# The mean nearest-neighbour distance, density and density of states near the Fermi level of crystals that contain palladium

The table below lists the mean nearest-neighbour distance, density and density of states near the Fermi level of 12 crystals that contain palladium, all calculated with PBEsol in VASP 6.6.1.

| crystal | structure | mean nearest-neighbour distance (Å) | density (g/cm³) | DOS within 0.2 eV of the Fermi level (states/eV per atom) |
|---|---|---|---|---|
| PdPt3Ir2Si3 | Amm2 | 2.373 | 15.101 | 0.43 |
| AuPd4 | R-3m | 2.741 | 13.766 | 1.68 |
| Pd3Sn | Pmmn | 2.773 | 11.595 | 0.38 |
| PdPtIr2Si4 | Pm | 2.407 | 11.458 | 0.15 |
| Ag2Pd | C2/m | 2.793 | 11.269 | 0.32 |
| GaPd4Ge | P-6m2 | 2.560 | 10.857 | 0.42 |
| Al3Pd3PtGe | R3 | 2.569 | 9.586 | 0.23 |
| NiAg2PdSn4 | P-3m1 | 2.660 | 8.818 | 0.40 |
| Mg3Pd2 | P-3m1 | 2.672 | 5.138 | 0.38 |
| Sc2PdSO3 | P-6m2 | 2.107 | 4.580 | 0.48 |
| K2AgPdF6 | Fm-3m | 2.265 | 4.302 | 0.36 |
| Ca2MgZnPd | Imm2 | 2.817 | 3.946 | 0.59 |

The mean nearest-neighbour distance ranges from 2.107 Å for Sc2PdSO3 up to 2.817 Å for Ca2MgZnPd. Knowing the density of states near the Fermi level of a crystal in this table does not say much about its mean nearest-neighbour distance. Whether each of these crystals can be made is not something this type of calculation can show, and some of them exist only on paper.